Crystals of two elements: Drude plasma energy and product of resistivity and mean free path

Here we compare Drude plasma energy and product of resistivity and mean free path for 10 crystals of two elements. The values come from calculations with PBEsol, run in the unnamed plane-wave code. The mean atomic mass is not a calculated result. It follows from the formula.

```
crystal,structure,Drude plasma energy (eV),resistivity × mean free path (×10⁻¹⁶ Ω m²),mean atomic mass (u)
CuMo3,Cu3Au type,6.932,7.2,88
IrW,P4/mmm,7.383,8.0,188
Ru2W,I4/mmm,7.580,4.8,129
Ir2B,antifluorite,10.527,3.5,132
Ti4O,Pm-3m,4.156,10.1,41
Cu3Pt,I4/mmm,6.420,9.4,96
TaAl2,I4/mmm,6.210,8.6,78
LiPt2,cubic Laves,5.588,12.5,132
GaNi,CsCl type,7.289,7.0,64
Sc4O,Pm-3m,3.812,8.3,39
```

Compare the two ends. LiPt2 shows the largest product of resistivity and mean free path, 12.5 ×10⁻¹⁶ Ω m². Ir2B shows the smallest product of resistivity and mean free path, 3.5 ×10⁻¹⁶ Ω m². Drude plasma energy and product of resistivity and mean free path tend to move in opposite directions. Where the Drude plasma energy is higher, the product of resistivity and mean free path is mostly smaller. Not every crystal fits. Cu3Pt has a higher Drude plasma energy than Sc4O (6.420 eV against 3.812 eV), but a larger product of resistivity and mean free path (9.4 ×10⁻¹⁶ Ω m² against 8.3 ×10⁻¹⁶ Ω m²).